Summary of computed density of states near the Fermi level and Fermi velocity for crystals of space group P-6m2

Calculations with r2SCAN, carried out in GPAW 26.7.0, gave the density of states near the Fermi level and Fermi velocity of 13 crystals of space group P-6m2 shown in the table. The geometries used here were taken from earlier relaxations with PBE. The mean atomic mass in the table was obtained from the chemical formula and was not a result of the calculations.

| crystal | DOS within 0.2 eV of the Fermi level (states/eV per atom) | mean Fermi velocity (×10⁵ m/s) | mean atomic mass (u) |
|---|---|---|---|
| Ni2PI | 0.8 | 3.488 | 69 |
| LiInAsCl | 1.1 | 2.292 | 58 |
| Co2PI | 0.7 | 3.165 | 69 |
| Co3Pd | 0.8 | 3.536 | 71 |
| OsBC | 0.6 | 5.541 | 71 |
| LiInPCl | 0.7 | 2.299 | 47 |
| TaPbSe2 | 0.4 | 5.310 | 137 |
| NbCrC2 | 0.6 | 3.108 | 42 |
| SrAlGe | 0.4 | 6.253 | 62 |
| LiHfGa | 0.5 | 3.970 | 85 |
| TaNbC2 | 0.4 | 6.252 | 74 |
| CdSiN2 | 0.4 | 3.971 | 42 |
| AgSn3 | 0.4 | 10.189 | 116 |

The highest Fermi velocity in the set belonged to AgSn3, at 10.189 ×10⁵ m/s, while LiInAsCl had the lowest Fermi velocity, at 2.292 ×10⁵ m/s. A tendency was seen for the Fermi velocity to be lower in crystals with a higher density of states near the Fermi level. The trend was broken by Co3Pd and NbCrC2: although the density of states near the Fermi level was higher for Co3Pd (0.8 states/eV per atom) than for NbCrC2 (0.6 states/eV per atom), the Fermi velocity of Co3Pd was higher, at 3.536 ×10⁵ m/s against 3.108 ×10⁵ m/s. Grouping the crystals showed that the 3 that contain lithium had an average Fermi velocity of 2.854 ×10⁵ m/s, while the remaining ones had an average of 5.081 ×10⁵ m/s.